This page collects 16 crystals of space group F-43m that contain oxygen together with their lattice parameter a, minimum optical phonon frequency and maximum zone-centre phonon frequency without LO shift, which we calculated with PET-OMat-S using UPET.

\begin{tabular}{lrrr}
\hline
crystal & a (Å) & min. optical phonon at Γ (cm⁻¹) & max. phonon at Γ, no LO shift (cm⁻¹) \\
\hline
TaGePbBiO6 & 8.5325 & -236.46 & 798.9 \\
SrLaTlWO6 & 8.6589 & -146.87 & 824.2 \\
KNbZnWO6 & 8.0338 & -48.26 & 683.0 \\
CsLaTaFeO6 & 8.1503 & -180.48 & 764.8 \\
SrZrVPbO6 & 8.0953 & -119.97 & 801.3 \\
TaRuGePbO6 & 7.9863 & -169.61 & 786.5 \\
CsClO4 & 8.0907 & -39.10 & 1011.4 \\
BaSrMgReO6 & 8.0817 & 54.82 & 783.6 \\
SrCaTaRuO6 & 7.9739 & -157.65 & 844.4 \\
SrCaTiFeO6 & 7.8052 & -149.84 & 787.4 \\
RbSrLaWO6 & 8.6560 & -141.85 & 824.9 \\
SrCaTaAlO6 & 7.8040 & -138.00 & 860.1 \\
ZrSiO4 & 8.2923 & 50.46 & 1039.6 \\
HfSiO4 & 8.2435 & 41.89 & 1060.8 \\
MgCr4CoO8 & 8.4856 & 199.59 & 649.4 \\
SrZrTiFeO6 & 8.0353 & -255.77 & 854.9 \\
\hline
\end{tabular}

No clear trend links the minimum optical phonon frequency to the lattice parameter a in the data shown here. For the 3 crystals that contain calcium, the lattice parameter a averages 7.8610 Å, whereas the other crystals come to 8.2571 Å on average. In the phonon table, frequencies are listed with a negative sign when they are imaginary, and any such entry means the structure is not stable in the form given here.